Below are 14 germanium vacancies with their defect formation energy and density of states near the Fermi level, each calculated in VASP using r2SCAN.

```
crystal	crystal structure	defect	defect formation energy (eV)	DOS within 0.4 eV of the Fermi level (states/eV per atom)
PdPtSiGe	Pmc2_1	Ge vacancy, cell of 31 atoms	0.66	0.241
Li2CdGe	Heusler	Ge vacancy, cell of 31 atoms	0.78	0.276
TiNbGe4	F222	Ge vacancy (14-fold site), cell of 35 atoms	1.08	0.344
PdGe	Pnma	Ge vacancy, cell of 31 atoms	1.17	0.282
Si3GeC2	Cmc2_1	Ge vacancy, cell of 23 atoms	1.56	0.142
Hf3Ge2	P4/mbm	Ge vacancy, cell of 29 atoms	1.57	0.650
Ge5Sn	P3m1	Ge vacancy (site 5 of 5), cell of 23 atoms	1.61	0.206
SiGe2Pb	Pmn2_1	Ge vacancy (next to 1 Pb and 3 Si), cell of 31 atoms	1.72	0.254
Si2Ge5Sn	P3m1	Ge vacancy (next to 3 Si and 1 Sn), cell of 31 atoms	1.85	0.197
Si4GeSn3	P2	Ge vacancy, cell of 31 atoms	1.91	0.163
BaAlGe	P-6m2	Ge vacancy, cell of 23 atoms	2.65	0.563
Si5Ge5Pb2	P3m1	Ge vacancy (site 5 of 5), cell of 35 atoms	2.76	0.170
Sc5Ta5Ge6	Pm	Ge vacancy (site 1 of 6), cell of 31 atoms	3.53	0.602
Ti10Si3Ge3	P-62m	Ge vacancy, cell of 31 atoms	4.04	0.770
```

The highest density of states near the Fermi level belongs to the Ge vacancy in Ti10Si3Ge3 (0.770 states/eV per atom), the lowest to the Ge vacancy in Si3GeC2 (0.142 states/eV per atom). No clear trend links defect formation energy to density of states near the Fermi level in this table. Each defect is neutral. Atoms removed or added are exchanged with the pure elements.